Work function and density of states near the Fermi level across a set of films with (001) faces

Here are 14 films with (001) faces with their work function and density of states near the Fermi level. Every value comes from a PBEsol calculation in GPAW 26.7.0. Before these calculations, the structures had been relaxed with PBE.

| crystal | crystal structure | film | work function (eV) | DOS within 0.2 eV of the Fermi level (states/eV per atom) |
|---|---|---|---|---|
| Pt3Rh2(001) | – | 10 Å, Rh at the surface | 5.3 | 2.120 |
| IrO2(001) | rutile | 8.0 Å | 5.1 | 0.860 |
| Ta2Au(001) | – | 10 Å, Au at the surface | 5.1 | 0.938 |
| TaB(001) | rock salt | 4.6 Å | 4.7 | 0.270 |
| PtGe(001) | Pnma | 9.3 Å | 4.7 | 0.457 |
| AlCo(001) | P2_13 | 6.9 Å | 4.6 | 1.205 |
| AlPd(001) | P2_13 | 9.8 Å | 4.4 | 0.323 |
| HfC(001) | rock salt | 16.3 Å | 4.2 | 0.129 |
| AuSn4(001) | Ccce | 6.6 Å | 4.1 | 0.385 |
| VB(001) | Cmcm | 10.4 Å | 4.0 | 0.478 |
| ZrTe(001) | Pnma | 3.5 Å | 4.0 | 1.778 |
| TiSi2(001) | – | 9 Å, Ti at the surface | 3.7 | 0.799 |
| BaSn(001) | Cmcm | 9.4 Å | 3.0 | 0.948 |
| Sr2CrO4(001) | I4/mmm | 12.7 Å | 2.6 | 0.419 |

Looking at work function, the range runs from 2.6 eV for Sr2CrO4(001) up to 5.3 eV for Pt3Rh2(001). Plot density of states near the Fermi level against work function for this set and you get a scatter without an obvious trend.